### Table of calculated mean nearest-neighbour distance and density for elemental crystals

Listed below are 8 elemental crystals together with their mean nearest-neighbour distance and density. Each value is the result of a SevenNet-l3i5 calculation performed in SevenNet.

```
crystal	structure	mean nearest-neighbour distance (Å)	density (g/cm³)
Sr	bcc	4.0626	2.8
S	Pm-3m	2.5720	3.1
Ge	Pm-3m	2.6907	6.2
Fe	P4_132	2.3048	8.7
Cu	bcc	2.4882	8.9
Co	bcc	2.4257	8.9
Bi	bcc	3.4506	11.0
W	Pm-3n	2.6190	18.5
```

For the crystals listed, the density gives no reliable indication of the mean nearest-neighbour distance.